We calculated the band gap, density and volume per atom of 10 crystals of three elements. The method was LDA, and the program was GPAW 26.7.0. The column for mean atomic mass needs no calculation. The formula of each crystal determines it.

```json
[
  {"crystal": "AlW3C2", "structure": "P6_3/mmc", "band gap (eV)": 0.0, "density (g/cm³)": 13.8, "volume per atom (Å³)": 12.056, "mean atomic mass (u)": 100.42},
  {"crystal": "LaNbO4", "structure": "P-4m2", "band gap (eV)": 1.4, "density (g/cm³)": 6.8, "volume per atom (Å³)": 11.972, "mean atomic mass (u)": 49.30},
  {"crystal": "CaNi2Ge2", "structure": "I4/mmm", "band gap (eV)": 0.0, "density (g/cm³)": 6.5, "volume per atom (Å³)": 15.566, "mean atomic mass (u)": 60.54},
  {"crystal": "NaScO2", "structure": "R-3m", "band gap (eV)": 4.0, "density (g/cm³)": 3.7, "volume per atom (Å³)": 11.106, "mean atomic mass (u)": 24.99},
  {"crystal": "LuPd2Sb", "structure": "Heusler", "band gap (eV)": 0.0, "density (g/cm³)": 11.9, "volume per atom (Å³)": 17.808, "mean atomic mass (u)": 127.39},
  {"crystal": "GaAgO2", "structure": "R-3m", "band gap (eV)": 0.7, "density (g/cm³)": 7.4, "volume per atom (Å³)": 11.705, "mean atomic mass (u)": 52.40},
  {"crystal": "AlInSe3", "structure": "P6_3/mmc", "band gap (eV)": 0.0, "density (g/cm³)": 5.4, "volume per atom (Å³)": 23.380, "mean atomic mass (u)": 75.74},
  {"crystal": "Al2CoOs", "structure": "P4/mmm", "band gap (eV)": 0.0, "density (g/cm³)": 10.3, "volume per atom (Å³)": 12.239, "mean atomic mass (u)": 75.78},
  {"crystal": "HfNiSn", "structure": "half-Heusler", "band gap (eV)": 0.4, "density (g/cm³)": 11.1, "volume per atom (Å³)": 17.785, "mean atomic mass (u)": 118.63},
  {"crystal": "MgSiN2", "structure": "Pna2_1", "band gap (eV)": 4.3, "density (g/cm³)": 3.2, "volume per atom (Å³)": 10.433, "mean atomic mass (u)": 20.10}
]
```

- Averaged over the 3 crystals that contain aluminium, the band gap is 0.0 eV. Averaged over the rest, it is 1.5 eV.
- Volume per atom and band gap tend to move in opposite directions. Where the volume per atom is larger, the band gap is usually smaller.
- An example against the trend is HfNiSn. Its volume per atom of 17.785 Å³ exceeds the 12.056 Å³ of AlW3C2. Its band gap of 0.4 eV is nonetheless larger than that of AlW3C2, which is 0.0 eV.